Single layers that contain iodine: minimum direct gap, electron affinity and ionisation energy

This table gives the minimum direct gap, electron affinity and ionisation energy of 9 single layers that contain iodine. The values come from r2SCAN calculations run in VASP. These calculations start from structures relaxed with PBEsol.

| crystal | minimum direct gap (eV) | electron affinity (eV) | ionisation energy (eV) |
|---|---|---|---|
| Sb2PICl2 | 1.301 | 3.97 | 5.164 |
| CaMg2I6 | 4.246 | 2.53 | 6.737 |
| NbI2O | 1.270 | 4.26 | 5.485 |
| KI | 4.870 | 1.19 | 6.057 |
| InI | 2.317 | 2.52 | 4.840 |
| NbSI2 | 0.736 | 4.75 | 5.483 |
| RbI | 4.734 | 1.16 | 5.891 |
| TlI | 3.025 | 2.26 | 5.289 |
| BiSbI6 | 2.721 | 3.77 | 6.377 |

The minimum direct gap and the electron affinity tend to move in opposite directions. Where the minimum direct gap is larger, the electron affinity is mostly smaller. Against the trend, the electron affinity of CaMg2I6 is larger than that of InI, at 2.53 eV against 2.52 eV. This holds although the minimum direct gap of CaMg2I6 is larger, at 4.246 eV against 2.317 eV. The largest minimum direct gap in the table belongs to KI, at 4.870 eV. The smallest belongs to NbSI2, at 0.736 eV.